### Point defects in crystals that contain molybdenum: density of states near the Fermi level and substitution energy

Using GPAW at the r2SCAN level, we calculated the density of states near the Fermi level and substitution energy of 12 point defects in crystals that contain molybdenum. The values are listed below.

\begin{tabular}{lrrrr}
\hline
crystal & crystal structure & defect & DOS within 0.4 eV of the Fermi level (states/eV per atom) & substitution energy (eV) \\
\hline
TiNb2MoN4 & P-6m2 & Bi-doped, cell of 32 atoms & 0.51 & 6.6 \\
TaMoN & P4/nmm & P-doped, cell of 24 atoms & 0.27 & 3.5 \\
NbMoAs2 & P-3m1 & Sn-doped, cell of 32 atoms & 0.47 & 1.5 \\
TiAl6Mo & C2/m & Cd-doped, cell of 24 atoms & 0.28 & 1.1 \\
W3MoN4 & P-6m2 & F-doped, cell of 24 atoms & 0.41 & 0.9 \\
MoSi2 & I4/mmm & Ge-doped, cell of 27 atoms & 0.10 & 0.6 \\
MoP & WC type & S-doped, cell of 36 atoms & 0.36 & 0.4 \\
MoB & Cmcm & W-doped, cell of 28 atoms & 0.41 & 0.2 \\
TaWMo & I4mm & Nb-doped, cell of 27 atoms & 0.41 & 0.2 \\
Mo3Si & Fm-3m & Al-doped, cell of 32 atoms & 0.70 & 0.1 \\
Mo & bcc & Re-doped, cell of 32 atoms & 0.63 & 0.0 \\
TaWMoP3 & P3m1 & Zr-doped, cell of 24 atoms & 0.38 & -0.7 \\
\hline
\end{tabular}

In this table there is no clear relation between the density of states near the Fermi level and the substitution energy. At the top of the range for substitution energy is Bi-doped TiNb2MoN4, with 6.6 eV. At the bottom is Zr-doped TaWMoP3, with -0.7 eV. The defect energies are for neutral defects, with atoms exchanged with the pure elements.